# Crystals of space group P3m1 that contain sulfur: effective electron mass and lattice parameter a

Here we list 12 crystals of space group P3m1 that contain sulfur together with their effective electron mass and lattice parameter a. The values are results of LDA calculations that we run in GPAW 26.7.0.

```
crystal	electron mass (mₑ)	a (Å)
Mg8Te2Se3S3	0.215	4.17
Mg3TeS2	0.228	4.12
Mg8SeS7	0.243	3.98
ZnHgS2	0.066	3.89
CaZn3S4	0.191	3.83
Ga2In2Se3S	0.100	3.80
Zn2BeS3	0.408	3.63
ZrHfSn2S8	0.551	3.60
PtSnS4	0.526	3.58
Al3Ga5S8	0.599	3.54
W2Te2SeS	0.510	3.32
WMoTeS3	0.537	3.20
```

For lattice parameter a, the values run between 3.20 Å for WMoTeS3 and 4.17 Å for Mg8Te2Se3S3. Crystals with a larger effective electron mass mostly have a smaller lattice parameter a. One departure is seen for Mg8Te2Se3S3, whose effective electron mass of 0.215 mₑ is larger than the 0.066 mₑ of ZnHgS2, while its lattice parameter a of 4.17 Å is larger than the 3.89 Å of ZnHgS2. We see the same break for Mg3TeS2 compared with Ga2In2Se3S. The effective electron mass of Mg3TeS2 is larger, at 0.228 mₑ against 0.100 mₑ for Ga2In2Se3S, while its lattice parameter a is larger, at 4.12 Å against 3.80 Å. Averaging the lattice parameter a gives 4.09 Å over the 3 crystals that contain magnesium and 3.60 Å over the others. Whether all of these crystals can be made remains open, since calculations of this kind do not show it. Some exist only on paper.